Calculated band gap, effective electron mass and effective hole mass of crystals that contain sodium

Calculations with PW91, performed in SIESTA 5.4.2, provide the band gap, effective electron mass and effective hole mass of 6 crystals that contain sodium, which are shown in the table. All structures had first been relaxed using PBEsol, and these calculations start from the relaxed geometries. While the other quantities were calculated, the mean atomic mass is obtained simply from the formula.

```
crystal       structure  band gap (eV)  mean atomic mass (u)  electron mass (mₑ)  hole mass (mₑ)
Na3AgSb4Se7S         Cm            0.3                    78               0.170           0.541
Na4Zn4SiSe2C       I4mm            0.9                    46               0.885           1.408
Na2Zn2SeC          P4mm            0.6                    45               0.118           0.779
KNaI2              R-3m            4.0                    79               0.309           0.921
Na2Zn2SiSe         P4mm            0.4                    47               0.151           0.246
Na4BrCl3         P4/mmm            3.2                    35               0.350           0.874
```

As a rule, though not without exceptions, the crystals whose effective hole mass is larger are also those whose effective electron mass is larger. The comparison of Na2Zn2SeC with Na3AgSb4Se7S runs against this pattern. Although Na2Zn2SeC has a larger effective hole mass (0.779 mₑ versus 0.541 mₑ), its effective electron mass of 0.118 mₑ is smaller than that of Na3AgSb4Se7S (0.170 mₑ). In this set, Na4Zn4SiSe2C stands at the top in effective electron mass, with 0.885 mₑ, and Na2Zn2SeC at the bottom, with 0.118 mₑ.